## Computed formation energy and band gap for crystals of space group Pbca

The formation energy and band gap shown here for 7 crystals of space group Pbca were not measured but calculated, with PBE as implemented in VASP. Values of the mean atomic mass were taken from the chemical formula and did not come from the calculations.

```
crystal	formation energy (eV/atom)	band gap (eV)	mean atomic mass (u)
ZnAs	-0.13	0.33	70.15
WO3	-2.17	1.29	57.96
AuSn2	-0.14	0.00	144.80
In2O3	-1.55	0.86	55.53
CdSb	-0.04	0.00	117.09
TiO2	-3.06	2.34	26.62
TaO2	-2.51	0.00	70.98
```

Separating the 4 crystals that contain oxygen from the others gave a mean band gap of 1.12 eV for the former and 0.11 eV for the latter. A tendency was apparent for the mean atomic mass to be lower in crystals whose band gap was larger. An exception to this tendency was WO3: its band gap was larger than that of In2O3 (1.29 eV against 0.86 eV), yet its mean atomic mass was higher (57.96 u against 55.53 u).